# Crystals that contain silicon: mean nearest-neighbour distance and formation energy

Set: 9 crystals that contain silicon. Quantities: mean nearest-neighbour distance and formation energy. Source: r2SCAN+D4 calculations in the unnamed code. The column of mean atomic mass needs no calculation. The formula fixes it.

<table>
<tr><th>crystal</th><th>structure</th><th>mean nearest-neighbour distance (Å)</th><th>formation energy (eV/atom)</th><th>mean atomic mass (u)</th></tr>
<tr><td>SiC</td><td>wurtzite</td><td>1.879</td><td>-0.371</td><td>20.0</td></tr>
<tr><td>Sr3SiO</td><td>Pnma</td><td>2.676</td><td>-1.501</td><td>61.4</td></tr>
<tr><td>SrSi2</td><td>P4_332</td><td>2.673</td><td>-0.426</td><td>47.9</td></tr>
<tr><td>SiC</td><td>zinc blende</td><td>1.882</td><td>-0.375</td><td>20.0</td></tr>
<tr><td>SiC</td><td>R3m</td><td>1.881</td><td>-0.375</td><td>20.0</td></tr>
<tr><td>Si3N4</td><td>P31c</td><td>1.724</td><td>-1.341</td><td>20.0</td></tr>
<tr><td>Si3N4</td><td>Fd-3m</td><td>1.798</td><td>-1.206</td><td>20.0</td></tr>
<tr><td>SiC</td><td>P6_3mc</td><td>1.880</td><td>-0.375</td><td>20.0</td></tr>
<tr><td>BaNa2Si4</td><td>Ima2</td><td>2.693</td><td>-0.223</td><td>42.2</td></tr>
</table>

In most cases, where the mean nearest-neighbour distance is larger, the mean atomic mass is higher. Compare BaNa2Si4 and Sr3SiO. BaNa2Si4 has the larger mean nearest-neighbour distance, 2.693 Å against 2.676 Å. Its mean atomic mass, 42.2 u, is still lower than the 61.4 u of Sr3SiO. Sr3SiO and BaNa2Si4 have nearly the same mean nearest-neighbour distance, 2.676 Å and 2.693 Å. Their mean atomic mass differs clearly: 61.4 u against 42.2 u. Top of the range in mean nearest-neighbour distance: BaNa2Si4, 2.693 Å. Bottom: Si3N4 (P31c), 1.724 Å.